We calculate the mean nearest-neighbour distance, bulk modulus and formation energy of 9 crystals that contain lead. We use PBEsol and run the calculations in the unnamed plane-wave code. The table below shows the results. The mean atomic mass is not a calculated result. It follows from the formula alone.

| crystal | structure | mean nearest-neighbour distance (Å) | mean atomic mass (u) | bulk modulus (GPa) | formation energy (eV/atom) |
|---|---|---|---|---|---|
| NaLi3PbO4 | P-1 | 1.9886 | 35 | 72 | −1.56 |
| Li2PbO2 | P2_12_12_1 | 1.9738 | 51 | 40 | −1.50 |
| SrNb2PbO6 | P4/mmm | 2.1738 | 58 | 192 | −2.49 |
| Sr3Cu2PbO6 | P-1 | 2.1205 | 58 | 107 | −1.85 |
| Ba4ZrHfPb2O12 | I4/mmm | 2.2636 | 71 | 143 | −2.58 |
| La2Al3Pb | Pmm2 | 2.8186 | 94 | 64 | −0.45 |
| La4Sn3PbO4 | I4mm | 2.6113 | 99 | 65 | −2.23 |
| Cs2Pb2O3 | R-3m | 2.4636 | 104 | 22 | −1.25 |
| SnPb6Te7 | R-3m | 3.2048 | 161 | 45 | −0.36 |

SnPb6Te7 has the highest formation energy in the table, at −0.36 eV/atom. Ba4ZrHfPb2O12 has the lowest, at −2.58 eV/atom. Crystals with a higher formation energy mostly have a lower bulk modulus. An exception is La2Al3Pb against Li2PbO2. Its formation energy is higher (−0.45 eV/atom against −1.50 eV/atom), yet its bulk modulus is higher (64 GPa against 40 GPa).